For this entry we calculated the mean nearest-neighbour distance, band gap, maximum zone-centre phonon frequency without LO shift and density of 14 crystals that contain germanium, using r2SCAN as implemented in GPAW 26.7.0.

| crystal | structure | mean nearest-neighbour distance (Å) | band gap (eV) | max. phonon at Γ, no LO shift (cm⁻¹) | density (g/cm³) |
|---|---|---|---|---|---|
| FeCo2Ge | Heusler | 2.47 | 0.000 | 253 | 8.78 |
| NiGe | CsCl type | 2.54 | 0.000 | 144 | 8.64 |
| Ge3C | P6_3mc | 2.13 | 0.000 | 641 | 5.56 |
| Ge4Se3S | P4/mmm | 2.74 | 0.000 | 196 | 5.42 |
| NaGe3 | Cu3Au type | 3.00 | 0.000 | 229 | 5.23 |
| SiGe7 | P-43m | 2.43 | 0.495 | 388 | 4.94 |
| BaAlGe | P-6m2 | 2.89 | 0.000 | 343 | 4.58 |
| Si3Ge2Sn | P3m1 | 2.41 | 0.453 | 470 | 4.14 |
| Si2GeC | I-42d | 2.05 | 0.757 | 704 | 3.90 |
| Si2GeC | P3m1 | 2.04 | 0.000 | 716 | 3.81 |
| CsGeCl3 | cubic perovskite | 2.84 | 0.936 | 120 | 3.58 |
| Si5Ge3 | Cmm2 | 2.38 | 0.607 | 491 | 3.52 |
| Si3Ge | C2/m | 2.37 | 0.732 | 507 | 3.13 |
| Si3Ge | P2/m | 2.37 | 0.685 | 503 | 3.13 |

There is a rough trend in the table: a higher maximum zone-centre phonon frequency without LO shift mostly comes with a smaller mean nearest-neighbour distance. For BaAlGe and NiGe the rule breaks down. The maximum zone-centre phonon frequency without LO shift is 343 cm⁻¹ for BaAlGe and 144 cm⁻¹ for NiGe, while the mean nearest-neighbour distance is 2.89 Å for BaAlGe and 2.54 Å for NiGe, so the mean nearest-neighbour distance of BaAlGe is larger. NaGe3 and CsGeCl3 are another exception: NaGe3 has the higher maximum zone-centre phonon frequency without LO shift (229 cm⁻¹ against 120 cm⁻¹), yet its mean nearest-neighbour distance is larger (3.00 Å against 2.84 Å).